Calculated volume per atom and density of crystals of space group Cmce

Calculations with SevenNet-0 in SevenNet 0.13.0 yield the volume per atom and density of 12 crystals of space group Cmce, which the table collects.

```
crystal,volume per atom (Å³),density (g/cm³)
Mg2RuO4,11.471,4.419
Ca2RuO4,12.815,4.539
BaSiN2,15.846,5.067
LaSO,19.635,5.270
InCu3O2,14.868,6.282
LaTeO,23.955,6.528
YSn2,27.355,6.603
Sn,28.253,6.977
NiGe2,15.291,7.383
CoGe2,14.682,7.698
YBi2,30.701,9.138
YPb2,29.675,9.388
```

No crystal here exceeds YBi2 in volume per atom, and none falls below Mg2RuO4. Crystals with a higher density tend to have a larger volume per atom as well, though not without exception. The tendency does not hold for CoGe2 and LaSO. Although CoGe2 has a higher density (7.698 g/cm³, compared with 5.270 g/cm³), its volume per atom is smaller: 14.682 Å³ against 19.635 Å³. The density of a crystal follows from two quantities, the mean atomic mass and the volume per atom, as their quotient. Expressed in u and Å³, this quotient is multiplied by 1.6605 to obtain g/cm³. A mean volume per atom of 29.244 Å³ is found for the 3 crystals that contain yttrium, compared with 17.424 Å³ for the rest.